**Table of effective electron mass and mean nearest-neighbour distance for crystals that contain scandium**

This table covers 18 crystals that contain scandium. For each of them it gives the effective electron mass and mean nearest-neighbour distance. The values come from r2SCAN calculations run in VASP 6.6.1.

```
crystal,structure,electron mass (mₑ),mean nearest-neighbour distance (Å)
ScTaPb2O6,C2/m,0.322,2.1292
LaLu5ScAlO12,Cm,0.472,2.0382
YSc2Al2N5,C2/m,0.406,2.1349
LaScAl2O6,Imm2,1.632,1.9608
Sc5GaN6,C2/m,0.276,2.2164
ScBO3,R-3c,1.484,1.5303
Sc4Cu3AgO8,R-3m,0.671,1.9371
LaSc2BiO6,P4/mmm,0.793,2.1903
Y2ScAlN4,Cm,0.316,2.1454
YSc2InN4,Cm,0.424,2.2719
YScAl2N4,Cm,0.399,2.0578
ScAlCdTe2S2,C2,0.876,2.4364
Mg3ScAl3In2O12,Cm,0.375,1.9342
Sc2H2C,I-4m2,1.932,2.0304
ScTaGe2O6,Fm-3m,0.299,2.1458
Sc3Al2InN6,Pmm2,0.447,2.1309
Sc2InBN4,P3m1,0.293,1.9097
ScAlCd4O7,P6_3/mmc,0.242,2.0806
```

No clear tendency links the effective electron mass to the mean nearest-neighbour distance here. Split the table into the 7 crystals that contain nitrogen and the others. The mean effective electron mass is 0.366 mₑ in the first group. It is 0.827 mₑ in the second. The effective electron mass ranges from 0.242 mₑ for ScAlCd4O7 to 1.932 mₑ for Sc2H2C.